We calculated the density and mean nearest-neighbour distance of 10 crystals that contain oxygen. The calculations used PET-MAD-S 1.6 and were run in UPET. The mean atomic mass column is not computed. It is fixed by the chemical formula.

```
crystal,structure,density (g/cm³),mean atomic mass (u),mean nearest-neighbour distance (Å)
LiBiO3,P2_1/c,6.513,52.8,2.003
Ba2In2O5,Ima2,6.326,64.9,2.216
Zn2Ga2CdGeO8,Cm,6.197,41.7,1.939
SrMgZrHfO6,Pmm2,5.590,47.8,2.089
Sr2ZrTiO6,Fm-3m,5.234,41.0,2.142
MgZn4O5,I-4m2,5.148,36.6,1.970
YScO3,R3c,4.707,36.4,2.098
ZnAl2O4,I4/mmm,4.194,26.2,1.762
Na2TiCrO6,P4/mmm,3.781,24.2,1.988
MgO2,Pa-3,3.301,18.8,1.687
```

Crystals with a higher density mostly have a higher mean atomic mass as well. An exception to the trend: LiBiO3 has a higher density than Ba2In2O5 (6.513 g/cm³ against 6.326 g/cm³), but a lower mean atomic mass (52.8 u against 64.9 u). Of all crystals in the table, LiBiO3 has the highest density and MgO2 the lowest.

These calculations do not show whether all of these crystals can be made. Some exist only on paper.